## Change in volume per atom, distance to the site's neighbours, gap between filled and empty levels and maximum atomic spin moment across nitrogen-doped crystals, as calculated

Using r2SCAN+rVV10 as implemented in the unnamed plane-wave code, we computed the change in volume per atom, distance to the site's neighbours, gap between filled and empty levels and maximum atomic spin moment of 9 nitrogen-doped crystals, and the table shows them side by side.

| crystal | crystal structure | defect | change in volume (%) | mean distance to neighbours (Å) | gap between filled and empty levels (eV) | max. spin moment of an atom (μB) |
|---|---|---|---|---|---|---|
| RbCOF3 | P2_1/c | N-doped, cell of 24 atoms | 1.129 | 1.3033 | 1.679 | 0.369 |
| CrO3 | Ama2 | N-doped, cell of 32 atoms | 0.938 | 1.7739 | 1.078 | 0.565 |
| LuScAl2O6 | P-3m1 | N-doped, cell of 30 atoms | 0.739 | 1.8663 | 0.000 | 0.483 |
| BaSr2MgGe2O8 | P-3m1 | N-doped, cell of 28 atoms | 0.577 | 1.7906 | 0.000 | 0.592 |
| BaGeB2O6 | R-3 | N-doped, cell of 40 atoms | 0.542 | 1.4252 | 2.164 | 0.505 |
| PbO2 | Pa-3 | N-doped, cell of 48 atoms | 0.436 | 2.2393 | 0.000 | 0.878 |
| MoO3 | P2_1/m | N-doped, cell of 32 atoms | 0.361 | 1.9903 | 1.463 | 0.619 |
| CaV2O5 | Pmmn | N-doped, cell of 32 atoms | −0.115 | 1.5950 | 0.722 | 0.777 |
| SnS2 | CdI2 type | N-doped, +1.6% biaxial strain in the (0001) plane, cell of 27 atoms | −0.725 | 2.2255 | 1.025 | 0.735 |

As a rule, though not without exceptions, the change in volume per atom is smaller where the maximum atomic spin moment is larger. The rule does not hold for every pair. N-doped PbO2 has a larger maximum atomic spin moment than N-doped SnS2 (0.878 μB against 0.735 μB), yet a larger change in volume per atom (0.436 % against −0.725 %). The largest change in volume per atom in the table belongs to N-doped RbCOF3, at 1.129 %, and the smallest change in volume per atom to N-doped SnS2, at −0.725 %.